Crystals of space group P422 that contain copper: calculated lattice parameter c, mean nearest-neighbour distance and formation energy

For 10 crystals of space group P422 that contain copper, the lattice parameter c, mean nearest-neighbour distance and formation energy given below were calculated with PBEsol using VASP.

<table>
<tr><th>crystal</th><th>c (Å)</th><th>mean nearest-neighbour distance (Å)</th><th>formation energy (eV/atom)</th></tr>
<tr><td>Zn2Al8NiCu</td><td>4.8328</td><td>2.50</td><td>−0.16</td></tr>
<tr><td>TiAl8CoCu2</td><td>4.8761</td><td>2.50</td><td>−0.17</td></tr>
<tr><td>CoCuW8Si2</td><td>4.8800</td><td>2.49</td><td>−0.05</td></tr>
<tr><td>Al8CoCu2Rh</td><td>4.9328</td><td>2.47</td><td>−0.37</td></tr>
<tr><td>Al8Cu2PtIr</td><td>4.9377</td><td>2.54</td><td>−0.45</td></tr>
<tr><td>TiAl8NiCu2</td><td>4.9431</td><td>2.51</td><td>−0.17</td></tr>
<tr><td>TiAl8Cu2Rh</td><td>4.9472</td><td>2.52</td><td>−0.24</td></tr>
<tr><td>In8Cu2AgAu</td><td>5.4196</td><td>2.82</td><td>−0.07</td></tr>
<tr><td>In8NiCuAg2</td><td>5.4389</td><td>2.78</td><td>−0.05</td></tr>
<tr><td>In8CoCuPd2</td><td>5.4463</td><td>2.73</td><td>−0.21</td></tr>
</table>

Of all entries, In8Cu2AgAu has the largest mean nearest-neighbour distance (2.82 Å) and Al8CoCu2Rh has the smallest (2.47 Å). Crystals with a larger mean nearest-neighbour distance mostly have a larger lattice parameter c as well. For Zn2Al8NiCu and Al8CoCu2Rh, the mean nearest-neighbour distance is 2.50 Å and 2.47 Å, and the lattice parameter c is 4.8328 Å and 4.9328 Å. Here the crystal with the larger mean nearest-neighbour distance has the smaller lattice parameter c, against the tendency.